Here we compare 11 films with (110) faces. For each one the table gives the ionisation energy, mean nearest-neighbour distance and surface energy. The values come from HSE06 calculations in the unnamed code.

| crystal | crystal structure | film | ionisation energy (eV) | mean nearest-neighbour distance (Å) | surface energy (J/m²) |
|---|---|---|---|---|---|
| ScTaO4(110) | P2/c | 11.0 Å | 7.46 | 1.9043 | 1.523 |
| Ga2GeTe(110) | I-42d | 4.2 Å | 5.39 | 2.4954 | 0.448 |
| Ti3Pb2O8(110) | C2/m | 10.6 Å | 6.20 | 1.9279 | 0.543 |
| Cu2SiS3(110) | Cmc2_1 | 5.4 Å | 6.15 | 2.1364 | 0.385 |
| TiO2(110) | Pbcn | 10.5 Å | 8.32 | 1.8387 | 0.979 |
| ZrO2(110) | P2_1/c | 7.3 Å | 7.04 | 2.0142 | 1.290 |
| CuBSe2(110) | I-42d | 9.3 Å | 5.81 | 2.1113 | 0.250 |
| CdSiP2(110) | I-42d | 18.0 Å | 5.94 | 2.3119 | 0.777 |
| MgHgTe2(110) | I-42d | 11.4 Å | 5.82 | 2.7699 | 0.234 |
| HfCu2Se3(110) | C2/m | 3.7 Å | 6.22 | 2.3723 | 0.318 |
| In2GeTe(110) | I-42d | 9.0 Å | 4.92 | 2.6937 | 0.415 |

- The mean nearest-neighbour distance of MgHgTe2(110) is 2.7699 Å. This is the largest value here. The smallest value belongs to TiO2(110), at 1.8387 Å.
- Crystals with a higher ionisation energy mostly have a smaller mean nearest-neighbour distance.
- An exception is HfCu2Se3(110) against CuBSe2(110): HfCu2Se3(110) has the higher ionisation energy of the two (6.22 eV against 5.81 eV), yet its mean nearest-neighbour distance of 2.3723 Å is larger than that of CuBSe2(110) (2.1113 Å).
- The ionisation energy of Ti3Pb2O8(110) is 6.20 eV. The ionisation energy of HfCu2Se3(110) is 6.22 eV, nearly the same. Yet the mean nearest-neighbour distance is 1.9279 Å for Ti3Pb2O8(110) and 2.3723 Å for HfCu2Se3(110).